## Distance to the site's neighbours, substitution energy and change in volume per atom of point defects in crystals that contain oxygen from calculation

We calculated the distance to the site's neighbours, substitution energy and change in volume per atom of 11 point defects in crystals that contain oxygen with PBEsol in VASP. The results are collected in the table.

| crystal | crystal structure | defect | mean distance to neighbours (Å) | substitution energy (eV) | change in volume (%) |
|---|---|---|---|---|---|
| RbTlO | P4/nmm | N-doped, cell of 24 atoms | 2.03 | 4.83 | -1.77 |
| ZnGaTlO4 | R3m | Au-doped, cell of 28 atoms | 2.16 | 4.40 | 2.80 |
| Zn3CdO4 | P3m1 | P-doped, cell of 32 atoms | 2.24 | 4.45 | 3.40 |
| TiO2 | P4_2/mnm | Ge-doped, cell of 24 atoms | 1.91 | 4.29 | -0.99 |
| NaScO2 | R-3m | Sr-doped, +4.5% biaxial strain in the (0001) plane, cell of 28 atoms | 2.49 | 0.07 | 1.43 |
| PbO2 | rutile | Se-doped, cell of 24 atoms | 2.63 | 2.49 | 5.29 |
| ZnCdO2 | P-4m2 | Al-doped, cell of 32 atoms | 1.81 | -4.64 | -2.50 |
| Ca3SiO5 | R3m | N-doped, cell of 27 atoms | 1.73 | 5.53 | 0.53 |
| Ta2O5 | Cmmm | Nb-doped, cell of 28 atoms | 1.99 | 0.55 | -0.08 |
| MgZnO2 | Cm | Cd-doped, cell of 24 atoms | 2.17 | 3.54 | 2.73 |
| Mg3Zn3Se5O | R3 | In-doped, cell of 24 atoms | 2.35 | 2.45 | 2.26 |

In general, the change in volume per atom is larger where the distance to the site's neighbours is larger. N-doped RbTlO does not follow this tendency: its distance to the site's neighbours is larger than that of N-doped Ca3SiO5 (2.03 Å compared with 1.73 Å), yet its change in volume per atom is smaller (-1.77 % compared with 0.53 %). The comparison of Sr-doped NaScO2 with Au-doped ZnGaTlO4 likewise departs from the trend: with a larger distance to the site's neighbours of 2.49 Å against 2.16 Å, Sr-doped NaScO2 still has a smaller change in volume per atom, 1.43 % compared with 2.80 %. Of the crystals listed, Se-doped PbO2 has the largest change in volume per atom (5.29 %) and Al-doped ZnCdO2 the smallest (-2.50 %).